The density and band gap listed here for 8 crystals of space group P-4m2 that contain tellurium are calculated values (PBE, the unnamed code). The mean atomic mass is taken from the formula, not computed.

```json
[
  {"crystal": "Cd3HgTe4", "mean atomic mass (u)": 131.0, "density (g/cm³)": 5.982, "band gap (eV)": 0.18},
  {"crystal": "Nb3Te2HC4", "mean atomic mass (u)": 58.3, "density (g/cm³)": 5.929, "band gap (eV)": 0.00},
  {"crystal": "BeTe6", "mean atomic mass (u)": 110.7, "density (g/cm³)": 5.861, "band gap (eV)": 0.00},
  {"crystal": "ZnCd3Te4", "mean atomic mass (u)": 114.1, "density (g/cm³)": 5.496, "band gap (eV)": 0.64},
  {"crystal": "Zn3CdTe4", "mean atomic mass (u)": 102.4, "density (g/cm³)": 5.467, "band gap (eV)": 0.88},
  {"crystal": "Cd3Te5", "mean atomic mass (u)": 121.9, "density (g/cm³)": 5.295, "band gap (eV)": 0.00},
  {"crystal": "MgCd3Te4", "mean atomic mass (u)": 109.0, "density (g/cm³)": 5.058, "band gap (eV)": 0.97},
  {"crystal": "Mg5CdTe6", "mean atomic mass (u)": 83.3, "density (g/cm³)": 3.978, "band gap (eV)": 1.90}
]
```

A higher density generally goes with a smaller band gap here, though not in every case. Not every pair fits. Although the density of Cd3HgTe4 is higher than that of BeTe6 (5.982 g/cm³, 5.861 g/cm³), its band gap, 0.18 eV, is larger than the 0.00 eV of BeTe6. ZnCd3Te4 is another exception: its density is higher than that of Cd3Te5 (5.496 g/cm³ against 5.295 g/cm³), yet its band gap, 0.64 eV, is larger than the 0.00 eV of Cd3Te5.

Band gaps calculated with PBE are usually smaller than measured ones.